I ran PBE calculations in Quantum ESPRESSO for 16 crystals that contain zinc, and the table collects their electronic permittivity and transverse speed of sound.

```
crystal                   electronic relative permittivity  transverse speed of sound (km/s)
LiZnP (half-Heusler)                                 9.998                               3.8
ZnS (zinc blende)                                    5.996                               2.9
ZnS (wurtzite)                                       5.866                               2.8
ZnO (rock salt)                                      5.492                               3.0
MgZnCdS3 (P3m1)                                      5.312                               2.4
Mg2ZnCdS4 (I-42m)                                    4.953                               2.6
MgSc4ZnN4F4 (F-43m)                                  4.755                               3.4
MgZnO2 (P4/mmm)                                      4.337                               4.1
MgZnO2 (R-3m)                                        4.112                               3.8
Mg3ZnO4 (Pm-3m)                                      3.796                               4.9
MgZnO2 (P3m1)                                        3.772                               3.3
Mg3ZnO4 (P4/mmm)                                     3.733                               4.8
ZnAl2O4 (spinel)                                     3.473                               4.7
ZnF2 (rutile)                                        2.540                               2.7
RbKZn2F6 (Fm-3m)                                     2.423                               2.8
KZnF3 (cubic perovskite)                             2.378                               2.9
```

I looked for a link between electronic permittivity and transverse speed of sound here and did not find a clear one. The 7 crystals that contain oxygen have a mean transverse speed of sound of 4.1 km/s. The others average 2.9 km/s.